# Crystals that contain silicon: density of states near the Fermi level and Fermi velocity

For 13 crystals that contain silicon, the density of states near the Fermi level and Fermi velocity listed here were obtained from calculations with PBEsol, carried out in VASP.

| crystal | structure | DOS within 0.2 eV of the Fermi level (states/eV per atom) | mean Fermi velocity (×10⁵ m/s) |
|---|---|---|---|
| Mo2SiC | R-3m | 0.73 | 4.113 |
| Fe2ReSi | Heusler | 0.75 | 2.870 |
| TiMoSi2 | Pmm2 | 0.46 | 5.138 |
| Si2SnC | Pmm2 | 0.25 | 8.395 |
| CoSi | zinc blende | 0.49 | 5.804 |
| PtIrSi2 | Pmm2 | 0.38 | 4.970 |
| CrCoRuSi | F-43m | 0.57 | 1.968 |
| LiCo2Si | Heusler | 0.59 | 3.784 |
| PtSi | zinc blende | 0.40 | 9.570 |
| Ta2SiGe | Pmmm | 0.43 | 7.888 |
| AlInSi | half-Heusler | 0.24 | 9.713 |
| MgSiGe | R3m | 0.27 | 7.878 |
| TaNiSi | half-Heusler | 0.71 | 3.881 |

In general, a higher Fermi velocity is accompanied by a lower density of states near the Fermi level, though the relation is not strict. The tendency does not hold for Mo2SiC and CrCoRuSi. With a Fermi velocity of 4.113 ×10⁵ m/s, Mo2SiC lies above CrCoRuSi at 1.968 ×10⁵ m/s, yet the density of states near the Fermi level of Mo2SiC is higher, with 0.73 states/eV per atom against 0.57 states/eV per atom. The density of states near the Fermi level ranges from 0.24 states/eV per atom for AlInSi to 0.75 states/eV per atom for Fe2ReSi.